Lattice parameter a and elastic constant C44 for a set of crystals of space group P3m1 that contain nitrogen

Listed below are 10 crystals of space group P3m1 that contain nitrogen. For each, the lattice parameter a and elastic constant C44 were obtained by calculation with MACE-MPA-0+D3(BJ) in MACE.

```
crystal     a (Å)  C44 (GPa)
Ga6As5N      3.89         27
YAlN2        3.43         29
Ga2BiN3      3.29         13
Al2PN        3.44         39
InAlN2       3.29         61
Al2GaIn3N6   3.33         43
Al4GaInN6    3.18         68
AlGa2N3      3.15         89
MgGeN2       3.24         52
GaAlN2       3.14         92
```

The highest elastic constant C44 in the table belongs to GaAlN2, with 92 GPa, and the lowest to Ga2BiN3, with 13 GPa. The lattice parameter a and the elastic constant C44 tend to move in opposite directions across the table. The tendency does not hold for Al2PN and Ga2BiN3. With a lattice parameter a of 3.44 Å, Al2PN exceeds Ga2BiN3 (3.29 Å), but the elastic constant C44 of Al2PN, 39 GPa, is higher than that of Ga2BiN3, 13 GPa. The mean elastic constant C44 is 60 GPa over the 7 crystals that contain aluminium and 31 GPa over the remaining ones.